The table below lists the volume per atom and band gap of 16 crystals of space group R3, as calculated with PBE in VASP. The mean atomic mass is included for reference. It is fixed by the formula and does not come from the calculations. The volumes from PBE are, as a rule, slightly larger than the measured values, which makes the densities slightly too low.

| crystal | mean atomic mass (u) | volume per atom (Å³) | band gap (eV) |
|---|---|---|---|
| PdPt3BiSb7 | 146.1 | 23.847 | 0.00 |
| GaIn2BiSe6 | 98.2 | 26.883 | 0.69 |
| Ca2MgZn3O6 | 33.0 | 13.979 | 1.72 |
| LiTaO3 | 47.2 | 11.921 | 3.10 |
| Li2BiAsO6 | 39.4 | 11.534 | 1.58 |
| SrHfFe2O6 | 47.4 | 12.089 | 0.91 |
| MnSnS3 | 54.0 | 21.102 | 0.00 |
| CdCuSn2O6 | 50.9 | 12.636 | 0.00 |
| TiBe2GeO6 | 23.5 | 9.923 | 3.05 |
| Zn2WGeO6 | 48.3 | 12.511 | 2.01 |
| MnSnTe3 | 111.3 | 29.239 | 0.00 |
| Y2ScInO6 | 43.4 | 13.576 | 3.70 |
| Pd4Te3S5 | 80.7 | 20.498 | 0.00 |
| MnSnSe3 | 82.1 | 24.796 | 0.00 |
| Al3Pd4Sn | 78.2 | 15.817 | 0.00 |
| Cd2WGeO6 | 57.7 | 13.362 | 1.45 |

As a rule, though not without exceptions, the band gap is smaller for those crystals whose mean atomic mass is higher. Exceptions do occur. For GaIn2BiSe6, a mean atomic mass of 98.2 u is found together with a band gap of 0.69 eV, and for MnSnS3, a mean atomic mass of 54.0 u together with a band gap of 0.00 eV. Thus GaIn2BiSe6 has the higher mean atomic mass, but its band gap is larger. The same is observed for LiTaO3 relative to Ca2MgZn3O6: with 47.2 u against 33.0 u, the mean atomic mass of LiTaO3 is higher, and yet its band gap is larger, at 3.10 eV compared with 1.72 eV.